# Bulk modulus, volume per atom and transverse speed of sound for a set of crystals that contain potassium

Calculations with PET-OMat-S+D3(BJ) in UPET 0.3.1 provided the bulk modulus, volume per atom and transverse speed of sound of 16 crystals that contain potassium, which are summarized in the table below.

| crystal | structure | bulk modulus (GPa) | volume per atom (Å³) | transverse speed of sound (km/s) |
|---|---|---|---|---|
| KBaI3 | R-3 | 11 | 50.70 | 0.8 |
| KBaI3 | Pnma | 11 | 47.52 | 1.0 |
| RbKIBr | P4/mmm | 13 | 42.43 | 1.4 |
| K4SnI6 | Pbam | 13 | 40.08 | 1.3 |
| K2SnBr6 | Fm-3m | 15 | 32.81 | 1.4 |
| CsKSe3 | Cm | 15 | 33.74 | 1.4 |
| K2Na2H4Se3S | Cm | 15 | 21.39 | 1.5 |
| K2NiCl4 | P4/mmm | 16 | 27.80 | 2.1 |
| K2Na2H4SeS3 | Cm | 18 | 20.01 | 1.7 |
| K8SeS3 | Pm-3m | 19 | 33.93 | 2.1 |
| K4SeS | P4/mmm | 20 | 34.83 | 2.0 |
| K2AlInTe4 | I-42m | 21 | 32.30 | 1.6 |
| K3Cr2AgO8 | P-3m1 | 36 | 15.99 | 1.9 |
| RbKLa2S4 | C2/m | 40 | 29.12 | 2.5 |
| K2MgSnF6 | C2/m | 47 | 15.67 | 2.4 |
| K4MgNi3F12 | Im-3m | 78 | 13.12 | 3.4 |

The transverse speed of sound ranges from 0.8 km/s for KBaI3 (R-3) to 3.4 km/s for K4MgNi3F12. The transverse speed of sound and the bulk modulus tend to rise together: a higher transverse speed of sound usually comes with a higher bulk modulus. An exception is found in K2NiCl4 and K2AlInTe4. The transverse speed of sound is 2.1 km/s for K2NiCl4 and 1.6 km/s for K2AlInTe4, so K2NiCl4 has the higher transverse speed of sound, while its bulk modulus, 16 GPa, is lower than that of K2AlInTe4, 21 GPa.